Calculated values of mean nearest-neighbour distance and effective electron mass are given for 17 crystals that contain phosphorus. All calculations were carried out in the unnamed code at the PBE level.

| crystal | structure | mean nearest-neighbour distance (Å) | electron mass (mₑ) |
|---|---|---|---|
| AlIn7As2P6 | C2 | 2.54 | 0.04 |
| AlIn3As2P2 | Pmm2 | 2.53 | 0.04 |
| K3PSe2S2 | Fmm2 | 2.53 | 0.91 |
| Ga2In3P5 | I-4m2 | 2.48 | 0.06 |
| Al7As6P | R3m | 2.46 | 0.33 |
| Al2GaIn2P5 | Pm | 2.42 | 0.14 |
| ZnGeAsP | P-4 | 2.41 | 0.04 |
| Ga4AsP3 | Amm2 | 2.40 | 0.09 |
| AlGa3P4 | Amm2 | 2.38 | 0.26 |
| Al4P3N | R3m | 2.20 | 0.18 |
| Zr2AsP3S12 | Pm | 2.12 | 0.85 |
| InPO3 | R32 | 2.11 | 1.38 |
| BP | zinc blende | 1.97 | 0.31 |
| B6P5N | P31m | 1.80 | 0.34 |
| Li2TaPO6 | R-3 | 1.80 | 1.16 |
| TaAsP4O10 | Pc | 1.66 | 1.60 |
| Sc2P3H3O9 | P6_3/m | 1.55 | 1.96 |

An inverse relation between effective electron mass and mean nearest-neighbour distance is observed: a larger effective electron mass mostly goes with a smaller mean nearest-neighbour distance. Compare K3PSe2S2 and Al4P3N: the effective electron mass is larger for K3PSe2S2 (0.91 mₑ against 0.18 mₑ), whereas the mean nearest-neighbour distance of K3PSe2S2 is larger (2.53 Å against 2.20 Å). This does not follow the tendency. Al7As6P and Ga4AsP3 likewise depart from the tendency. The effective electron mass of Al7As6P is larger (0.33 mₑ versus 0.09 mₑ), but its mean nearest-neighbour distance of 2.46 Å is larger than the 2.40 Å obtained for Ga4AsP3. The mean nearest-neighbour distances range from 1.55 Å for Sc2P3H3O9 to 2.54 Å for AlIn7As2P6.

Calculations of this kind do not show whether all of these crystals can be made, and some of them exist only on paper.